### Crystals that contain manganese: elastic constant C44, formation energy and minimum optical phonon frequency

The elastic constant C44, formation energy and minimum optical phonon frequency of 12 crystals that contain manganese were calculated with PET-OMat-S, using UPET 0.3.1, and are collected in the table.

| crystal | structure | C44 (GPa) | formation energy (eV/atom) | min. optical phonon at Γ (cm⁻¹) |
|---|---|---|---|---|
| TiMnP2 | P-3m1 | 135.19 | -0.85 | 220.3 |
| BaNbMnAs2 | I-4m2 | 36.74 | -0.66 | 82.0 |
| MnAl2Pt4Ir | R-3m | 17.38 | -0.52 | 46.7 |
| MnCdSe2 | R3m | 11.41 | -0.51 | 36.6 |
| Mn3Pd3AsP2 | P-6 | 27.34 | -0.35 | 53.8 |
| Mn5HgTe4Se2 | P3m1 | 9.98 | -0.15 | 17.6 |
| Mn2GaFeC | P4/mmm | 67.09 | -0.15 | 153.0 |
| Mn6ZnGeC2 | P4/mmm | 54.60 | -0.13 | 114.0 |
| MnAl2W | P4/mmm | 107.39 | -0.06 | 137.1 |
| Mn4C | Pm-3m | 85.50 | -0.05 | 121.9 |
| Mn2CoNi12Pd | I4/mmm | 122.69 | -0.04 | 124.5 |
| MnIn2FeCu4 | R-3m | 20.94 | 0.13 | 52.8 |

The elastic constant C44 ranges from 9.98 GPa for Mn5HgTe4Se2 to 135.19 GPa for TiMnP2. On the whole, the minimum optical phonon frequency is higher where the elastic constant C44 is higher. Mn2CoNi12Pd and Mn2GaFeC go against this: Mn2CoNi12Pd has the higher elastic constant C44 (122.69 GPa against 67.09 GPa), yet its minimum optical phonon frequency is lower (124.5 cm⁻¹ against 153.0 cm⁻¹). These results say nothing about whether every crystal listed can actually be made. Some of them exist only on paper.